A table of work function and surface energy for films that contain cadmium

To get a feel for how such data can be read, we start from a table of 15 films that contain cadmium. Their work function and surface energy were calculated with PBEsol in VASP.

| crystal | crystal structure | film | work function (eV) | surface energy (J/m²) |
|---|---|---|---|---|
| NaCd(010) | Pmmn | 10.5 Å | 2.91 | 0.3 |
| CdSe(001) | rock salt | 8.5 Å | 5.03 | 0.3 |
| CdCuSe2(11-20) | R3m | 6.0 Å | 5.52 | 0.4 |
| LiCd(10-10) | R-3m | 4.3 Å | 3.58 | 0.7 |
| CdS(110) | rock salt | 9.5 Å | 5.00 | 0.7 |
| Mg10CdPb(10-10) | P-62m | 9.5 Å | 3.59 | 0.7 |
| Li2CdAg(100) | F-43m | 6.9 Å | 3.67 | 0.8 |
| Al2Cd(100) | Immm | 10.1 Å | 4.14 | 0.8 |
| CdAg3(0001) | P6_3/mmc | 9.6 Å | 4.67 | 0.9 |
| SrGa2CdPd(110) | P4/nmm | 6.6 Å | 3.62 | 1.0 |
| La2CdPd2(101) | P4/mbm | 3.5 Å | 2.66 | 1.2 |
| ScCd(110) | CsCl type | 12.3 Å | 3.93 | 1.3 |
| CdO(110) | rock salt | 11.7 Å | 4.91 | 1.4 |
| Zn3CdS4(010) | Amm2 | 9.3 Å | 4.87 | 1.4 |
| ZnCdO2(010) | Pmn2_1 | 12.2 Å | 5.57 | 2.1 |

Of all the crystals listed, ZnCdO2(010) has the largest work function (5.57 eV) and La2CdPd2(101) the smallest (2.66 eV). The work function and the surface energy do not seem to follow each other in any clear way for the crystals listed. Looking only at the work function, we could hardly tell CdCuSe2(11-20) (5.52 eV) from ZnCdO2(010) (5.57 eV). Their surface energy, on the other hand, is clearly different, with 0.4 J/m² and 2.1 J/m².